For 10 crystals that contain bismuth, the effective hole masses were calculated with PBEsol using GPAW, and the table gives the results. The mean atomic mass is not a calculated result but follows from the formula.

| crystal | structure | hole mass (mₑ) | mean atomic mass (u) |
|---|---|---|---|
| Al2Ga2BiAs3 | Fmm2 | 0.069 | 78.39 |
| Al2BiSb | Pm | 0.078 | 96.18 |
| SrCaMg4Bi4 | P2/m | 0.098 | 106.08 |
| Ca3BiN | Pm-3m | 0.113 | 68.64 |
| AuBiS2 | P-6m2 | 0.466 | 117.52 |
| Mg3BiH3 | Pm-3m | 0.490 | 40.70 |
| Ca2TaBiO6 | C2/m | 0.561 | 56.61 |
| Cs3Bi | Fm-3m | 0.618 | 151.93 |
| TiCoBi | half-Heusler | 0.672 | 105.26 |
| LaAl2BiO6 | P-3m1 | 1.929 | 49.78 |

LaAl2BiO6 has the largest effective hole mass, 1.929 mₑ, while Al2Ga2BiAs3 has the smallest, 0.069 mₑ. The effective hole mass and the mean atomic mass vary here without an evident connection.